Below are the formation energy, effective electron mass, density and volume per atom of 6 crystals that contain tin. Each value comes from a vdW-DF calculation carried out in SIESTA.

| crystal | structure | formation energy (eV/atom) | electron mass (mₑ) | density (g/cm³) | volume per atom (Å³) |
|---|---|---|---|---|---|
| Hf2SnPbO6 | Amm2 | −2.82 | 0.37 | 8.609 | 15.023 |
| Ge2SnO6 | C2 | −1.44 | 0.42 | 4.258 | 15.597 |
| ZrHfSn2O8 | P222 | −2.54 | 0.47 | 7.262 | 12.103 |
| SiGeSnO6 | P1 | −1.82 | 0.49 | 3.916 | 14.860 |
| CaHf2SnO6 | Amm2 | −3.21 | 0.88 | 6.911 | 14.700 |
| Zr2HfSnO8 | P-42m | −3.09 | 0.93 | 7.106 | 11.834 |

The volume per atom ranges from 11.834 Å³ for Zr2HfSnO8 up to 15.597 Å³ for Ge2SnO6. On the whole, the effective electron mass is smaller where the volume per atom is larger, although the rule is not strict. One exception is Ge2SnO6, which has a larger volume per atom than Hf2SnPbO6 (15.597 Å³ against 15.023 Å³) but a larger effective electron mass (0.42 mₑ against 0.37 mₑ).